Using VASP at the PBE level, we computed the lattice parameter a and density of 16 crystals of the CsCl type. The table collects these results. Mind that the mean atomic mass was not calculated in the same sense as the other columns: it is fixed by the chemical formula. With PBE, volumes are usually a little larger than measured, so the densities are a little too low.

| crystal | mean atomic mass (u) | a (Å) | density (g/cm³) |
|---|---|---|---|
| TiOs | 119.05 | 3.09 | 13.36 |
| HfMo | 137.22 | 3.32 | 12.43 |
| TaBe | 94.98 | 3.00 | 11.75 |
| GdN | 85.63 | 3.04 | 10.16 |
| TbMo | 127.44 | 3.50 | 9.84 |
| ScBi | 126.97 | 3.73 | 8.14 |
| MnSb | 88.35 | 3.36 | 7.71 |
| NiO | 37.35 | 2.58 | 7.19 |
| InSb | 118.29 | 3.80 | 7.13 |
| BaBi | 173.16 | 4.34 | 7.03 |
| TiCo | 53.40 | 2.97 | 6.69 |
| ZrS | 61.64 | 3.22 | 6.11 |
| BaZr | 114.28 | 4.06 | 5.65 |
| LaBe | 73.96 | 3.59 | 5.30 |
| TiSi | 37.98 | 3.11 | 4.18 |
| SiN | 21.05 | 2.61 | 3.92 |

Crystals with a higher mean atomic mass mostly have a larger lattice parameter a as well, although this is a tendency rather than a strict rule. Compare TiOs with LaBe. Although TiOs has the higher mean atomic mass of the two (119.05 u against 73.96 u), its lattice parameter a of 3.09 Å is smaller than the 3.59 Å of LaBe. Of the crystals in the table, BaBi has the largest lattice parameter a, 4.34 Å, and NiO has the smallest, 2.58 Å.